The mean nearest-neighbour distance and surface energy shown below were computed for 13 films that contain iron using SevenNet-l3i5 in SevenNet.

| crystal | crystal structure | film | mean nearest-neighbour distance (Å) | surface energy (J/m²) |
|---|---|---|---|---|
| FeB4(001) | Pnnm | 4.5 Å | 1.71 | 3.27 |
| CeFeSi(100) | P4/nmm | 4.0 Å | 2.26 | 1.24 |
| MnFeNi(100) | I4mm | 3.6 Å | 2.30 | 2.39 |
| Fe2TeSe(11-20) | P-6m2 | 6.0 Å | 2.32 | 0.84 |
| Fe3Pd(110) | Fm-3m | 4.1 Å | 2.33 | 1.41 |
| FeAs2(100) | Pnnm | 10.5 Å | 2.34 | 1.52 |
| Fe3Ni(110) | Fm-3m | 4.0 Å | 2.34 | 1.42 |
| BaFe2P2(101) | I4/mmm | 7.2 Å | 2.38 | 1.00 |
| FeNi3(311) | Cu3Au type | 6.3 Å | 2.41 | 2.43 |
| LaFeSi(100) | P4/nmm | 10.1 Å | 2.45 | 1.04 |
| FePd(11-20) | R-3m | 5.3 Å | 2.46 | 1.59 |
| FeCoTe2(100) | Imm2 | 7.9 Å | 2.47 | 0.48 |
| V2FeRu(110) | P4/mmm | 6.2 Å | 2.50 | 2.09 |

The mean nearest-neighbour distance ranges from 1.71 Å for FeB4(001) to 2.50 Å for V2FeRu(110). Within this table, the mean nearest-neighbour distance and the surface energy show no clear relation to each other. The crystals FeCoTe2(100) and V2FeRu(110) have nearly the same mean nearest-neighbour distance, 2.47 Å and 2.50 Å, yet their surface energies differ clearly, at 0.48 J/m² and 2.09 J/m².